### Results for crystals of 5 elements: effective hole mass and band gap

Using GPAW 26.7.0 with PBEsol, I calculated the effective hole mass and band gap of 6 crystals of 5 elements, and these are the values. All structures come from an earlier relaxation with PBE. The mean atomic mass is taken from the formula and is not an output of the calculations.

```
crystal	structure	hole mass (mₑ)	mean atomic mass (u)	band gap (eV)
ScBiSb2Te4Se2	Pm	0.39	116.6	0.70
KZrTiBiO6	Cm	0.96	48.3	3.00
LiZrTiBiO6	Cm	1.82	45.1	2.98
BaCaYAsO6	F-43m	1.34	43.7	3.35
BaCaYPO6	F-43m	1.39	39.3	4.26
Al4Ga3InAs2P6	Cm	0.24	48.0	1.24
```

Most crystals with a higher mean atomic mass have a smaller band gap. Compared with LiZrTiBiO6, KZrTiBiO6 has a higher mean atomic mass (48.3 u against 45.1 u) and still a band gap that is larger (3.00 eV against 2.98 eV). For KZrTiBiO6 the mean atomic mass is 48.3 u and the band gap 3.00 eV. For Al4Ga3InAs2P6 the mean atomic mass is similar at 48.0 u, but the band gap is clearly different at 1.24 eV.